The minimum direct gap and electron affinity shown here for 8 films that contain gallium are calculated values. GPAW 26.7.0 was used, with PBE0@PBE as the method. The crystal structures had been relaxed with PBE before these calculations.

\begin{tabular}{lrrrr}
\hline
crystal & crystal structure & film & minimum direct gap (eV) & electron affinity (eV) \\
\hline
Ga2AsP(11-20) & R3m & 6.0 Å & 1.93 & 4.3 \\
GaP(11-20) & R-3m & 7.8 Å & 2.29 & 3.6 \\
GaInN2(11-20) & – & 7 Å, Ga at the surface & 2.44 & 4.4 \\
AlGa4P5(100) & – & 9 Å, Ga at the surface & 2.67 & 2.8 \\
Ga3In2P5(100) & Imm2 & 4.0 Å & 3.20 & 3.2 \\
Al2GaP3(010) & Imm2 & 11.7 Å & 3.21 & 3.7 \\
GaN(110) & zinc blende & 6.4 Å & 3.44 & 3.7 \\
AlGaO3(11-20) & R-3 & 7.4 Å & 4.69 & 4.1 \\
\hline
\end{tabular}

Between minimum direct gap and electron affinity, no clear connection can be made out for these crystals. The 5 crystals that contain phosphorus have a mean minimum direct gap of 2.66 eV, the others one of 3.52 eV. The largest minimum direct gap in the table is found for AlGaO3(11-20) (4.69 eV), the smallest for Ga2AsP(11-20) (1.93 eV).